The table summarizes HSE06 results from PySCF for the band gaps of 14 crystals of space group Pm. Before these calculations, all structures were relaxed with r2SCAN. The mean atomic mass in the table requires no calculation, since it follows from the formula.

| crystal | band gap (eV) | mean atomic mass (u) |
|---|---|---|
| Sn4Te2SeS | 1.0 | 105 |
| Cd4Te2SeS | 0.7 | 102 |
| Ga2In2Sb3As | 0.0 | 101 |
| Al2In2SbAsP2 | 1.1 | 68 |
| Ga2In2AsP3 | 0.9 | 67 |
| GaIn3N4 | 0.9 | 59 |
| ScIn3N4 | 1.5 | 56 |
| AlIn3N4 | 1.3 | 53 |
| AlIn2BN4 | 2.0 | 40 |
| Al2Ga2PN3 | 0.8 | 33 |
| AlGa2BN4 | 4.2 | 29 |
| Al3GaPN3 | 1.3 | 28 |
| Sc2AlBN4 | 3.2 | 23 |
| Al4PN3 | 1.5 | 23 |

Broadly, crystals with a higher mean atomic mass tend to have a smaller band gap. Still, there are departures from the trend, such as Al2In2SbAsP2 and Al2Ga2PN3. Here Al2In2SbAsP2 has the higher mean atomic mass, at 68 u against 33 u, while its band gap is larger, at 1.1 eV against 0.8 eV. The tendency fails for AlIn2BN4 and Al3GaPN3 too. Here AlIn2BN4 is the one with the higher mean atomic mass, 40 u as opposed to 28 u, while its band gap is larger than that of Al3GaPN3 (2.0 eV and 1.3 eV). On average, the band gap comes to 3.1 eV for the 3 crystals that contain boron and to 1.0 eV for the others. Calculations of this kind do not tell us whether all of these crystals can actually be made, and some of them exist only on paper.